## Calculated defect formation energy, density of states near the Fermi level and outward shift of the neighbours of point defects in crystals that contain nickel

The following table gives calculated values of defect formation energy, density of states near the Fermi level and outward shift of the neighbours for 16 point defects in crystals that contain nickel. All values were obtained with PBE in VASP.

| crystal | crystal structure | defect | defect formation energy (eV) | DOS within 0.4 eV of the Fermi level (states/eV per atom) | mean outward shift of neighbours (Å) |
|---|---|---|---|---|---|
| SrNi2As2 | I4/mmm | As vacancy, cell of 24 atoms | 1.8 | 0.60 | 0.551 |
| Ni3S4 | Fd-3m | S vacancy, cell of 27 atoms | 1.1 | 0.59 | 0.190 |
| NiRuSi4 | P4/mmm | Si-on-Ni antisite, cell of 24 atoms | 1.8 | 0.28 | 0.124 |
| CoNi2Si6 | P-3m1 | Si-on-Co antisite, cell of 36 atoms | 3.8 | 0.30 | 0.121 |
| TiAl3Ni2 | P-3m1 | Al-on-Ni antisite, cell of 24 atoms | 0.6 | 0.69 | 0.060 |
| NiPtSi | I-4m2 | Si-on-Ni antisite, cell of 24 atoms | 1.9 | 0.50 | 0.059 |
| NiPd2IrGe2 | P-4m2 | Ir-on-Ni antisite, cell of 24 atoms | 1.1 | 0.47 | 0.055 |
| CoNiSi | half-Heusler | Ni-on-Co antisite, cell of 24 atoms | -0.4 | 1.21 | 0.039 |
| InNi4Sb | P-6m2 | In-on-Sb antisite, cell of 36 atoms | 0.2 | 0.66 | 0.031 |
| CoNi3Si8 | I4/mmm | Si vacancy, cell of 23 atoms | 1.4 | 0.27 | 0.015 |
| BeAl2Ni3 | Cmmm | Be-on-Ni antisite (12-fold site), cell of 24 atoms | 1.1 | 0.42 | -0.004 |
| AlNiCu | P3m1 | Cu vacancy, cell of 26 atoms | 1.2 | 0.61 | -0.010 |
| ZnNi | P4/mmm | Ni-on-Zn antisite, +3% biaxial strain in the (001) plane, cell of 32 atoms | 1.1 | 0.52 | -0.021 |
| Co3NiSi8 | Cmmm | Co vacancy (site 2 of 2), cell of 23 atoms | 2.7 | 0.28 | -0.038 |
| Ni2SbAs | P-6m2 | Ni vacancy, cell of 31 atoms | 0.6 | 0.58 | -0.039 |
| TiCoNiSi6 | P3m1 | Ti vacancy, cell of 35 atoms | 2.8 | 0.32 | -0.055 |

At the extremes of the table are the Ni-on-Co antisite in CoNiSi, whose density of states near the Fermi level of 1.21 states/eV per atom is the highest density of states near the Fermi level listed, and the Si vacancy in CoNi3Si8, whose density of states near the Fermi level of 0.27 states/eV per atom is the lowest density of states near the Fermi level. The density of states near the Fermi level and the defect formation energy move in opposite directions in most cases, though not in every pair of crystals. The As vacancy in SrNi2As2 departs from this trend. Its density of states near the Fermi level is higher than that of the Ir-on-Ni antisite in NiPd2IrGe2 (0.60 states/eV per atom against 0.47 states/eV per atom), yet its defect formation energy is higher (1.8 eV against 1.1 eV). Another such case is that of the Ti vacancy in TiCoNiSi6 and the Si vacancy in CoNi3Si8. The density of states near the Fermi level of the Ti vacancy in TiCoNiSi6, 0.32 states/eV per atom, is higher than that of the Si vacancy in CoNi3Si8, 0.27 states/eV per atom, whereas the defect formation energy of the Ti vacancy in TiCoNiSi6 (2.8 eV) is higher than that of the Si vacancy in CoNi3Si8 (1.4 eV).

The energies quoted refer to neutral defects and to exchange of atoms with the pure elements.